Each row of the table is one of 6 films that contain nitrogen, and the columns give the surface energy and minimum direct gap. All values come from calculations with PW91, run in SIESTA 5.4.2.

| crystal | crystal structure | film | surface energy (J/m²) | minimum direct gap (eV) |
|---|---|---|---|---|
| In2PN(11-20) | P3m1 | 9.7 Å | 0.40 | 0.44 |
| Al2PN(11-20) | R3m | 3.4 Å | 0.51 | 2.77 |
| LaCuNCl(11-20) | R3m | 8.0 Å | 0.58 | 2.04 |
| LaVN2F2(110) | Imma | 8.0 Å | 0.62 | 1.45 |
| Li2SnN2(10-11) | P-3m1 | 7.6 Å | 0.82 | 1.24 |
| Li2HfN2(10-11) | P-3m1 | 7.5 Å | 2.04 | 1.15 |

Of all crystals in the table, Al2PN(11-20) has the largest minimum direct gap (2.77 eV) and In2PN(11-20) the smallest (0.44 eV). Comparing the minimum direct gap with the surface energy across the table, no clear pattern appears.